Values of maximum atomic spin moments in crystals that contain praseodymium

The table lists the maximum atomic spin moments of 6 crystals that contain praseodymium, calculated with LAK in VASP 6.6.1. Geometries were taken from a prior relaxation with PBE. Unlike the other columns, the mean atomic mass does not come from the calculations but from the formula.

| crystal | structure | max. spin moment of an atom (μB) | mean atomic mass (u) |
|---|---|---|---|
| PrTiSO2 | P4/mmm | 2.181 | 50.57 |
| Pr2CuO4 | I4/mmm | 1.715 | 58.48 |
| PrH3O3 | P6_3/m | 1.823 | 27.42 |
| Pr2TiAlO6 | R-3 | 2.150 | 45.27 |
| PrCu3C2 | P6/mmm | 2.063 | 59.26 |
| PrRu3C2 | P6/mmm | 1.991 | 78.02 |

No systematic dependence of the maximum atomic spin moment on the mean atomic mass is apparent. In the table, Pr2CuO4 has the smallest maximum atomic spin moment, 1.715 μB, and PrTiSO2 the largest, 2.181 μB.